Work function and density of states near the Fermi level of films with (010) faces

Here are 17 films with (010) faces. For each I give the work function and density of states near the Fermi level as I calculated them at the PBEsol level with CP2K 2026.2. Before these calculations I had relaxed the crystal structures with r2SCAN.

| crystal | crystal structure | film | work function (eV) | DOS within 0.2 eV of the Fermi level (states/eV per atom) |
|---|---|---|---|---|
| Ta2MoCN2(010) | Amm2 | 9.1 Å | 4.6 | 0.595 |
| BaN2(010) | C2/c | 4.4 Å | 1.7 | 0.552 |
| Pd5PtSi3(010) | Amm2 | 5.6 Å | 4.8 | 0.297 |
| ZrHfTiN3(010) | Imm2 | 8.9 Å | 2.3 | 0.443 |
| TiTaAl3Co(010) | Amm2 | 3.7 Å | 3.7 | 0.926 |
| TiNbCN(010) | C2/m | 6.1 Å | 3.8 | 0.456 |
| Mo2Si3Ge(010) | Amm2 | 9.1 Å | 4.3 | 0.446 |
| Hf4CN3(010) | C2/m | 4.8 Å | 3.6 | 0.548 |
| CoPtSi2(010) | Pmc2_1 | 11.8 Å | 4.8 | 0.320 |
| ZrHf2TiN4(010) | C2/m | 6.3 Å | 3.3 | 0.510 |
| La5As4P(010) | Immm | 6.1 Å | 3.5 | 0.047 |
| WMo2(010) | Fmmm | 4.4 Å | 4.8 | 1.005 |
| Ta2WMo2(010) | Fmmm | 4.6 Å | 4.8 | 1.218 |
| TiMo3N2(010) | Imm2 | 6.3 Å | 3.7 | 0.678 |
| HfVO4(010) | Cmmm | 6.6 Å | 5.3 | 0.331 |
| Ag2Pd3Sn(010) | C2/m | 8.3 Å | 4.7 | 0.443 |
| NiPdSiGe(010) | Pmc2_1 | 17.8 Å | 4.3 | 0.429 |

There is no pattern I can make out linking density of states near the Fermi level to work function for these crystals. I get the highest density of states near the Fermi level for Ta2WMo2(010) (1.218 states/eV per atom) and the lowest density of states near the Fermi level for La5As4P(010) (0.047 states/eV per atom).